The table lists the formation energy, band gap and density of 6 crystals of space group Ama2 that contain oxygen, calculated with r2SCAN in VASP.

| crystal | formation energy (eV/atom) | band gap (eV) | density (g/cm³) |
|---|---|---|---|
| BaMgTe2O7 | -2.0255 | 2.711 | 5.653 |
| SiO2 | -3.0508 | 6.385 | 2.184 |
| GaCd2AgO4 | -1.2243 | 0.000 | 6.443 |
| CaCO3 | -2.4133 | 5.185 | 2.701 |
| Ag2GePbO4 | -1.0573 | 1.744 | 7.710 |
| La2YNbO7 | -3.6741 | 3.422 | 6.049 |

There is a tendency for the density to be lower where the band gap is larger. One counterexample is Ag2GePbO4, whose band gap of 1.744 eV is larger than that of GaCd2AgO4 (0.000 eV), although its density, 7.710 g/cm³, is higher than the 6.443 g/cm³ of GaCd2AgO4.

These calculations say nothing about whether each crystal can be made, and some of the crystals exist only on paper.